Calculated values of mean nearest-neighbour distance and surface energy, films that contain indium

For 8 films that contain indium, the mean nearest-neighbour distance and surface energy were calculated with PET-OMat-S in UPET. The results are given below.

| crystal | crystal structure | film | mean nearest-neighbour distance (Å) | surface energy (J/m²) |
|---|---|---|---|---|
| Mn3Ga2InNi6(10-10) | P-3m1 | 7.2 Å | 2.4304 | 1.7 |
| Y2In(10-10) | P6_3/mmc | 9.2 Å | 3.1549 | 1.0 |
| La2InNi2(100) | P4/mbm | 7.5 Å | 2.6439 | 0.9 |
| InNiAg(100) | I4mm | 9.4 Å | 2.5990 | 0.8 |
| ScInN2(100) | C2/m | 20.4 Å | 2.2594 | 0.8 |
| ZnInNiSb(11-20) | P3m1 | 8.5 Å | 2.5440 | 0.7 |
| GaInO3(100) | C2/m | 12.7 Å | 1.9295 | 0.4 |
| GaInAsN(11-20) | P3m1 | 7.4 Å | 2.1725 | −0.1 |

As a rule, the mean nearest-neighbour distance rises as the surface energy rises, although individual crystals deviate. Mn3Ga2InNi6(10-10) is an exception to this: its surface energy is higher than that of La2InNi2(100) (1.7 J/m² against 0.9 J/m²), yet its mean nearest-neighbour distance is smaller (2.4304 Å against 2.6439 Å). Of the crystals in the table, Y2In(10-10) has the largest mean nearest-neighbour distance, at 3.1549 Å, and GaInO3(100) has the smallest mean nearest-neighbour distance, at 1.9295 Å.